Each of the 9 crystals of space group P-6m2 in the table was calculated with PBEsol in the unnamed code, and the columns give the resulting maximum zone-centre phonon frequency without LO shift, Fermi velocity and volume per atom.

<table>
<tr><th>crystal</th><th>max. phonon at Γ, no LO shift (cm⁻¹)</th><th>mean Fermi velocity (×10⁵ m/s)</th><th>volume per atom (Å³)</th></tr>
<tr><td>Be3Al</td><td>562.3</td><td>8.250</td><td>10.796</td></tr>
<tr><td>TiVC2</td><td>749.0</td><td>4.274</td><td>10.987</td></tr>
<tr><td>Ni2AsP</td><td>315.4</td><td>5.563</td><td>12.974</td></tr>
<tr><td>CuAgN</td><td>544.2</td><td>5.262</td><td>13.151</td></tr>
<tr><td>VRuGe</td><td>297.6</td><td>4.012</td><td>13.762</td></tr>
<tr><td>TiTaRu2</td><td>253.8</td><td>3.587</td><td>15.021</td></tr>
<tr><td>ZrTiGe2</td><td>310.8</td><td>3.578</td><td>17.427</td></tr>
<tr><td>Zn2PI</td><td>224.3</td><td>5.464</td><td>20.416</td></tr>
<tr><td>EuAlGe</td><td>368.1</td><td>1.467</td><td>22.205</td></tr>
</table>

In this table, the volume per atom tends to fall as the Fermi velocity rises. Against this tendency, Zn2PI combines a higher Fermi velocity than VRuGe (5.464 ×10⁵ m/s against 4.012 ×10⁵ m/s) with a volume per atom that is larger (20.416 Å³ against 13.762 Å³).